Results for crystals of four elements: elastic constant C11, transverse speed of sound, formation energy and band gap

We calculated elastic constant C11, transverse speed of sound, formation energy and band gap for 12 crystals of four elements. The method was PBEsol and the program was the unnamed code. The results are collected in the table below. PBEsol usually gives band gaps that are smaller than those found by measurement.

```
crystal              C11 (GPa)  transverse speed of sound (km/s)  formation energy (eV/atom)  band gap (eV)
LuGaIn2O6 (P-6m2)       245.88                              2.75                       -2.11           1.48
MgCdGe2P4 (I-4)         106.31                              2.96                       -0.20           1.32
ZnHgTeSe (P3m1)          65.97                              1.55                       -0.29           0.00
BaMgAgGe2 (I-4m2)       105.81                              2.55                       -0.47           0.00
BeCu2GeTe4 (I-4)         85.22                              2.20                       -0.13           0.00
Ta2NbSiC4 (P3m1)        337.61                              3.01                        0.04           0.00
HfTi3CN3 (P4mm)         529.95                              4.96                       -1.67           0.00
BaAl2AuGe (I4mm)        110.57                              2.40                       -0.60           0.00
Ti3Nb3SiGe2 (P-62m)     289.45                              3.59                       -0.67           0.00
TaMo2SiC4 (P3m1)        320.99                              2.76                        0.23           0.00
ZrHfNbN3 (P3m1)         498.60                              4.10                       -1.67           0.00
HfTi2CN2 (I4mm)         547.28                              4.82                       -1.60           0.00
```

The elastic constant C11 and the transverse speed of sound tend to move together. A crystal with a higher elastic constant C11 usually has a higher transverse speed of sound as well. Not every pair fits. Compare LuGaIn2O6 (elastic constant C11 245.88 GPa, transverse speed of sound 2.75 km/s) with MgCdGe2P4 (elastic constant C11 106.31 GPa, transverse speed of sound 2.96 km/s). The elastic constant C11 is higher for LuGaIn2O6, and yet the transverse speed of sound is lower. The transverse speed of sound is highest for HfTi3CN3 (4.96 km/s) and lowest for ZnHgTeSe (1.55 km/s). Averaged over the 3 crystals that contain hafnium, the transverse speed of sound is 4.63 km/s. Averaged over all other crystals, it is 2.64 km/s.